The following table gives calculated band gap, volume per atom and density for 9 crystals of space group P2 that contain tin. The calculations used PBE and were carried out in CP2K. Do not count the mean atomic mass among the computed results. It is fixed by the formula.

| crystal | band gap (eV) | mean atomic mass (u) | volume per atom (Å³) | density (g/cm³) |
|---|---|---|---|---|
| GeSn | 0.00 | 95.7 | 24.517 | 6.5 |
| WSn3O8 | 0.68 | 55.7 | 13.453 | 6.9 |
| HfSn3O8 | 1.73 | 55.2 | 12.531 | 7.3 |
| HfSiSnO6 | 3.42 | 46.8 | 20.292 | 3.8 |
| SiGeSnPbO8 | 0.33 | 46.2 | 11.066 | 6.9 |
| HfTi2SnO8 | 2.91 | 43.4 | 13.063 | 5.5 |
| SiSn3O8 | 0.99 | 42.7 | 11.329 | 6.3 |
| SiGe2Sn3O12 | 2.28 | 40.1 | 15.990 | 4.2 |
| SiSnCO6 | 2.38 | 28.3 | 13.191 | 3.6 |

The table shows an inverse tendency between band gap and density. A larger band gap mostly comes with a lower density. When HfSn3O8 and GeSn are compared, the tendency is reversed: HfSn3O8 has the larger band gap, 1.73 eV against 0.00 eV, yet its density is higher, 7.3 g/cm³ against 6.5 g/cm³.